## Computed elastic constant C44, density and bulk modulus of crystals that contain vanadium

The elastic constant C44, density and bulk modulus of 7 crystals that contain vanadium, calculated at the PBEsol level with SIESTA, are listed in the table.

```
crystal               C44 (GPa)  density (g/cm³)  bulk modulus (GPa)
VBS4 (I-4)                 11.4              2.7                  24
VB2 (P6/mmm)              236.0              5.2                 290
VCoSi (half-Heusler)      126.5              5.9                 214
VGaNi2 (Heusler)          127.3              8.4                 214
VGaFe2 (Heusler)          142.6              8.5                 248
VMo (CsCl type)            51.4              8.6                 242
HfV2 (cubic Laves)          6.2              9.8                 153
```

The upper end of the elastic constant C44 range is occupied by VB2 (236.0 GPa) and the lower end by HfV2 (6.2 GPa). As a general tendency, crystals whose elastic constant C44 is higher also have a higher bulk modulus. This tendency is not followed by VGaNi2 and VMo. Although the elastic constant C44 of VGaNi2 is higher (127.3 GPa against 51.4 GPa), its bulk modulus of 214 GPa is lower than the 242 GPa of VMo.